A table of volume per atom, bulk modulus, Poisson's ratio and shear modulus for crystals of the Cu3Au type

Calculations with PET-OMat-S in UPET supply the volume per atom, bulk modulus, Poisson's ratio and shear modulus of 14 crystals of the Cu3Au type, which the following table sets side by side.

```
crystal  volume per atom (Å³)  bulk modulus (GPa)  Poisson's ratio  shear modulus (GPa)
Ac3La                  42.954                23.2           0.3398                  8.3
CaAg3                  21.383                53.9           0.4251                  8.5
Pt3Sn                  16.722               194.6           0.3709                 55.0
Pd3Sn                  16.476               145.8           0.3291                 56.2
AuPt3                  16.132               204.4           0.4114                 38.5
MnPt3                  15.091               189.2           0.3266                 74.2
Ru3Mo                  14.273               282.9           0.2895                138.5
CuIr3                  14.110               256.4           0.3608                 78.7
FeRu3                  13.056               218.6           0.2025                162.2
Ni3Sn                  12.902               162.6           0.3009                 74.6
Ni3Ru                  11.656               206.3           0.3165                 86.3
Co3Ru                  11.524               111.9           0.1380                106.7
Fe3Si                  11.405               185.4           0.3332                 69.6
Ni3Cu                  10.966               192.4           0.3198                 78.8
```

Between Co3Ru, at 0.1380, and CaAg3, at 0.4251, lie the Poisson's ratios of all the other crystals. Where the shear modulus is higher, the Poisson's ratio tends to be lower. Compare CuIr3 with Pd3Sn. The shear modulus is higher for CuIr3, 78.7 GPa against 56.2 GPa, and still the Poisson's ratio of CuIr3 is higher: 0.3608 against 0.3291. Pt3Sn and Ac3La break the pattern too. Pt3Sn has the higher shear modulus, 55.0 GPa against 8.3 GPa, yet its Poisson's ratio of 0.3709 is higher than the 0.3398 of Ac3La. Swapping one element for its heavier neighbour in the same group raises the Poisson's ratio each time: Ni3Sn 0.3009, Pd3Sn 0.3291, Pt3Sn 0.3709. The 4 crystals that contain ruthenium have a mean Poisson's ratio of 0.2366, while the others average 0.3518.